The table below gives the mean nearest-neighbour distance and surface energy of 9 films with (001) faces. All values come from PET-OMat-S calculations carried out in UPET.

| crystal | crystal structure | film | mean nearest-neighbour distance (Å) | surface energy (J/m²) |
|---|---|---|---|---|
| NiSi(001) | Pnma | 11.2 Å | 2.283 | 1.8 |
| MnRuP2(001) | P2_1/m | 6.0 Å | 2.301 | 1.8 |
| FeB(001) | Cmcm | 5.9 Å | 1.927 | 3.0 |
| SbO2(001) | C2/c | 3.9 Å | 1.949 | 0.7 |
| YSb(001) | rock salt | 12.2 Å | 3.065 | 0.5 |
| LuTaO4(001) | P2/c | 7.9 Å | 1.948 | 1.4 |
| MgNiTe4(001) | P2_1/c | 13.4 Å | 2.645 | 0.2 |
| Sc2AlN3(001) | Immm | 18.5 Å | 2.106 | 2.5 |
| TlI(001) | rock salt | 14.2 Å | 3.405 | 0.1 |

For the surface energy, FeB(001) marks the upper end of the table at 3.0 J/m², and TlI(001) marks the lower end at 0.1 J/m². As a rule, though not without exception, the crystals with the higher surface energy show the smaller mean nearest-neighbour distance. MnRuP2(001) and SbO2(001) depart from the trend. With a surface energy of 1.8 J/m², MnRuP2(001) exceeds SbO2(001) (0.7 J/m²), yet the mean nearest-neighbour distance of MnRuP2(001), 2.301 Å, is larger than that of SbO2(001), 1.949 Å.